**Change in volume per atom, maximum atomic spin moment and distance to the site's neighbours: results for point defects in crystals that contain indium**

This table covers 12 point defects in crystals that contain indium. Listed are change in volume per atom, maximum atomic spin moment and distance to the site's neighbours, calculated at the r2SCAN level with the unnamed code.

| crystal | crystal structure | defect | change in volume (%) | max. spin moment of an atom (μB) | mean distance to neighbours (Å) |
|---|---|---|---|---|---|
| InAuPd2Sn | P3m1 | Fe-doped, cell of 30 atoms | -0.5 | 2.6 | 2.7924 |
| In4Co7Au | P2/m | Al-doped, cell of 24 atoms | -0.8 | 2.2 | 2.7412 |
| InNi | CsCl type | 6.25% Co | 0.2 | 1.5 | 2.7119 |
| Li2In2SeS3 | C2 | 8.33% P | 0.7 | 0.4 | 2.5697 |
| InHgAsSe | R3m | Ti-doped, cell of 28 atoms | -1.0 | 0.8 | 2.5059 |
| InCuSe2 | I-42d | Ni-doped, cell of 32 atoms | -0.2 | 0.8 | 2.3654 |
| In2Si2O7 | C2/m | Pb-doped, cell of 33 atoms | 1.9 | 0.2 | 2.3626 |
| InAgS2 | P3m1 | Ti-doped, cell of 36 atoms | -1.2 | 0.5 | 2.3609 |
| Ga3InO6 | Cm | P-doped, cell of 30 atoms | 5.5 | 0.4 | 2.2846 |
| ScAl2In3N6 | P31m | Hg-doped, cell of 36 atoms | 0.4 | 0.2 | 2.2482 |
| InGaZnO4 | R3m | Cd-doped, cell of 28 atoms | 3.0 | 0.3 | 2.1315 |
| Ga3InCu4O8 | P2/m | 12.5% Pd | 0.6 | 0.3 | 1.9967 |

Values of distance to the site's neighbours range from 1.9967 Å for Ga3InCu4O8 with 12.5% Pd to 2.7924 Å for Fe-doped InAuPd2Sn. The table shows a tendency for distance to the site's neighbours to be larger where maximum atomic spin moment is larger. Ni-doped InCuSe2 and Li2In2SeS3 with 8.33% P run against this tendency. Ni-doped InCuSe2 has the larger maximum atomic spin moment, 0.8 μB against 0.4 μB, yet its distance to the site's neighbours is smaller: 2.3654 Å against 2.5697 Å. Mean distance to the site's neighbours is 2.1376 Å for the 3 crystals that contain gallium and 2.5176 Å for the rest.